What follows is a table of 7 crystals that contain tellurium together with their minimum direct gap and mean nearest-neighbour distance, each value calculated with MS-PBEl in VASP.

<table>
<tr><th>crystal</th><th>structure</th><th>minimum direct gap (eV)</th><th>mean nearest-neighbour distance (Å)</th></tr>
<tr><td>AgInTe2</td><td>I-42d</td><td>0.21</td><td>2.7919</td></tr>
<tr><td>ZnCd3Te4</td><td>P-43m</td><td>0.95</td><td>2.7416</td></tr>
<tr><td>Cd2TeSe</td><td>P-4m2</td><td>0.74</td><td>2.7346</td></tr>
<tr><td>MgZn4Te5</td><td>I-4m2</td><td>1.57</td><td>2.6799</td></tr>
<tr><td>Mg2TeSe</td><td>P-4m2</td><td>2.55</td><td>2.6730</td></tr>
<tr><td>Be2TeSe</td><td>P-4m2</td><td>2.28</td><td>2.3229</td></tr>
<tr><td>SrMoTeO6</td><td>P312</td><td>1.44</td><td>2.0408</td></tr>
</table>

Among all entries, Mg2TeSe shows the largest minimum direct gap and AgInTe2 the smallest minimum direct gap, with values of 2.55 eV and 0.21 eV respectively. In general, a larger mean nearest-neighbour distance goes along with a smaller minimum direct gap in these crystals, with some exceptions. A counterexample appears with Mg2TeSe and SrMoTeO6: with 2.6730 Å against 2.0408 Å, Mg2TeSe has the larger mean nearest-neighbour distance, and still its minimum direct gap is larger, at 2.55 eV compared with 1.44 eV.